Each of the 9 crystals that contain cobalt in the table was calculated with r2SCAN in the unnamed plane-wave code, and the columns give the net spin moment per atom and Poisson's ratio that came out.

```
crystal	structure	net moment per atom (μB)	Poisson's ratio
FeCoRuGe	F-43m	1.25	0.333
CoCu3	Cu3Au type	0.43	0.327
MnCoRhGe	F-43m	1.26	0.320
AlIn2Fe3Co6	Immm	1.34	0.283
Mn4Co3Pd	P4/mmm	2.16	0.274
TiCo2Sn	Heusler	0.50	0.273
MnGaCo2	Heusler	1.09	0.271
MnCo2Si	Heusler	1.25	0.268
Ti2Co3Ir3	R-3m	0.59	0.267
```

The net spin moment per atom does not follow the Poisson's ratio in any clear way across these crystals. The Poisson's ratio of Mn4Co3Pd (0.274) is very close to that of TiCo2Sn (0.273), while the net spin moment per atom is clearly different: 2.16 μB for Mn4Co3Pd and 0.50 μB for TiCo2Sn.